# Crystals of space group C2/m: formation energy, degree of spin polarisation near the Fermi level and maximum atomic spin moment

Calculated formation energy, degree of spin polarisation near the Fermi level and maximum atomic spin moment are tabulated for 6 crystals of space group C2/m. Calculations were done with PBE+D3(BJ) in GPAW.

| crystal | formation energy (eV/atom) | degree of spin polarisation (%) | max. spin moment of an atom (μB) |
|---|---|---|---|
| Hf2MoS6 | -1.3008 | 28 | 0.606 |
| HfVSe4 | -0.9512 | 71 | 1.184 |
| VPtTe4 | -0.2732 | 44 | 1.442 |
| VPt2Te6 | -0.3146 | 44 | 1.720 |
| Ti2VSe4S2 | -1.0603 | 46 | 0.937 |
| VPt2Te2Se4 | -0.3480 | 60 | 1.525 |

Of all entries, VPtTe4 has the highest formation energy (-0.2732 eV/atom) and Hf2MoS6 the lowest (-1.3008 eV/atom). A tendency is seen: as the formation energy rises, the maximum atomic spin moment mostly rises with it. The trend is not followed by VPtTe4 and VPt2Te6. The formation energy of VPtTe4 is higher (-0.2732 eV/atom, against -0.3146 eV/atom for VPt2Te6), while the maximum atomic spin moment of VPtTe4, at 1.442 μB, is smaller than the 1.720 μB of VPt2Te6. The mean formation energy is -0.3119 eV/atom for the 3 crystals that contain tellurium and -1.1041 eV/atom for all others.